Volume per atom and elastic constant C11 across crystals of space group P-43m that contain tellurium

For 11 crystals of space group P-43m that contain tellurium, we calculated the volume per atom and elastic constant C11 with PET-OMat-S in UPET, and the results are gathered in the table below.

| crystal | volume per atom (Å³) | C11 (GPa) |
|---|---|---|
| Zn4TeSe3 | 25.085 | 73.17 |
| MgBe3Te4 | 25.586 | 72.75 |
| Mg4TeSe3 | 28.728 | 53.21 |
| MgZn3Te4 | 30.800 | 55.57 |
| Cd4TeSe3 | 31.456 | 53.00 |
| Mg3Ag2Te4 | 31.709 | 44.92 |
| Hg4TeSe3 | 32.318 | 51.33 |
| MgMn3Te4 | 32.948 | 47.54 |
| Na2Cd3Te4 | 35.607 | 34.30 |
| MgCd3Te4 | 35.869 | 44.70 |
| Na3CaYTe4 | 38.894 | 34.46 |

There is a general tendency for the volume per atom to be smaller in crystals whose elastic constant C11 is higher. An exception appears with MgZn3Te4 and Mg4TeSe3. The volume per atom of MgZn3Te4 is larger (30.800 Å³, against 28.728 Å³ for Mg4TeSe3), even though MgZn3Te4 has the higher elastic constant C11 (55.57 GPa, against 53.21 GPa). The series Zn4TeSe3 25.085 Å³, Cd4TeSe3 31.456 Å³, Hg4TeSe3 32.318 Å³ changes only one element, taken from successive rows of one group. The volume per atom grows at every step. The 4 crystals that contain selenium have a mean volume per atom of 29.397 Å³, while the others have a mean of 33.059 Å³.